# Point defects in crystals that contain aluminium: distance to the site's neighbours and change in volume per atom

Calculations with N12 in VASP provide the distance to the site's neighbours and change in volume per atom of the 7 point defects in crystals that contain aluminium gathered in the table below.

```
crystal   crystal structure                      defect  mean distance to neighbours (Å)  change in volume (%)
Ti2AlN             P6_3/mmc  Nb-doped, cell of 32 atoms                             2.13                   0.5
AlCu2BS4                I-4  Zn-doped, cell of 32 atoms                             2.29                   0.5
Al4Ni3Rh             P4/mmm  Co-doped, cell of 32 atoms                             2.46                  -0.2
AlPt                  P2_13  Ni-doped, cell of 64 atoms                             2.57                  -0.4
NbAlRu2             Heusler  Co-doped, cell of 32 atoms                             2.62                  -0.7
TiAlCu2             Heusler  Zr-doped, cell of 32 atoms                             2.68                   1.5
AlPt2                  Pnma  Zn-doped, cell of 24 atoms                             2.69                   0.0
```

In this table the distance to the site's neighbours does not follow the change in volume per atom in any evident manner. The largest change in volume per atom in the table belongs to Zr-doped TiAlCu2 and the smallest to Co-doped NbAlRu2, the two values being 1.5 % and -0.7 %.